**Films with (110) faces: work function, mean nearest-neighbour distance and surface energy**

For 13 films with (110) faces, the work function, mean nearest-neighbour distance and surface energy were calculated with r2SCAN, using the unnamed plane-wave code. The results are given in the following table.

```
crystal          crystal structure    film  work function (eV)  mean nearest-neighbour distance (Å)  surface energy (J/m²)
InAu3Sb2(110)               I4/mmm  11.2 Å               4.679                                2.761                   0.46
Ca(110)                        fcc   9.8 Å               2.868                                3.883                   0.58
CuP2(110)                   P2_1/c   7.1 Å               4.685                                2.229                   0.80
ThGe2(110)                I4_1/amd   4.3 Å               3.632                                2.731                   0.98
TiAlAg2(110)                P4/mmm   6.3 Å               4.280                                2.726                   1.30
TiVC2(110)                  P4/mmm   6.3 Å               3.852                                2.061                   1.44
ScAuSn(110)           half-Heusler  11.5 Å               4.181                                2.756                   1.44
Al2CuIr(110)                  Cmme   4.3 Å               4.752                                2.489                   1.76
RuSi(110)                CsCl type   4.1 Å               4.790                                2.450                   1.90
HfTiNi2Sn2(110)             Pmn2_1   7.6 Å               4.010                                2.502                   2.21
ZrRu(110)                CsCl type  18.3 Å               4.190                                2.768                   2.26
V3GeN(110)                    Cmcm   5.7 Å               3.933                                2.005                   2.31
TaC(110)                 rock salt   7.8 Å               3.914                                2.142                   3.50
```

The largest work function in the table was found for RuSi(110) (4.790 eV), the smallest for Ca(110) (2.868 eV). For these crystals, the mean nearest-neighbour distance was not a useful guide to the work function, as the two showed no clear relation. For InAu3Sb2(110) and ThGe2(110), the mean nearest-neighbour distance nearly coincided (2.761 Å against 2.731 Å), but the work function did not (4.679 eV against 3.632 eV).